For 13 point defects in crystals that contain hafnium, we calculated change in volume per atom, maximum gap near the Fermi level and distance to the site's neighbours with PBEsol in the unnamed plane-wave code. The results are in the table.

| crystal | crystal structure | defect | change in volume (%) | max. gap near the Fermi level (eV) | mean distance to neighbours (Å) |
|---|---|---|---|---|---|
| HfTiO4 | P2_1 | 12.5% Nb | 0.8 | 2.7 | 2.052 |
| Hf2SiGeO8 | I-4m2 | Ta-doped, cell of 48 atoms | 1.4 | 4.0 | 1.876 |
| HfTiCo2Sb2 | R3m | 14.3% Sc | 0.7 | 1.1 | 2.630 |
| Hf2AlPt2Sb | I-42d | Y-doped, cell of 24 atoms | 1.6 | 0.9 | 3.010 |
| ZrHfO4 | P-4m2 | 12.5% Bi | 1.6 | 2.9 | 2.190 |
| Hf3N4 | I-43d | Te-doped, cell of 56 atoms | 0.9 | 1.1 | 2.373 |
| HfW2O8 | P-3m1 | Mo-doped, cell of 33 atoms | 0.1 | 3.6 | 1.766 |
| HfTi2VO8 | P2 | Sb-doped, cell of 48 atoms | -0.1 | 1.9 | 2.007 |
| HfSiC2 | P3m1 | Ga-doped, cell of 72 atoms | 0.4 | 1.0 | 2.108 |
| HfO2 | Pca2_1 | F-doped, cell of 24 atoms | 1.0 | 4.3 | 2.271 |
| HfTi3O8 | Cm | Nb-doped, cell of 36 atoms | 1.0 | 2.4 | 1.990 |
| Zr3HfO8 | I-42m | Nb-doped, cell of 24 atoms | -0.3 | 3.3 | 2.004 |
| HfCu2Se3 | C2/m | Cl-doped, cell of 24 atoms | 0.0 | 0.5 | 2.808 |

Sorted by change in volume per atom, the crystals show no clear pattern in distance to the site's neighbours.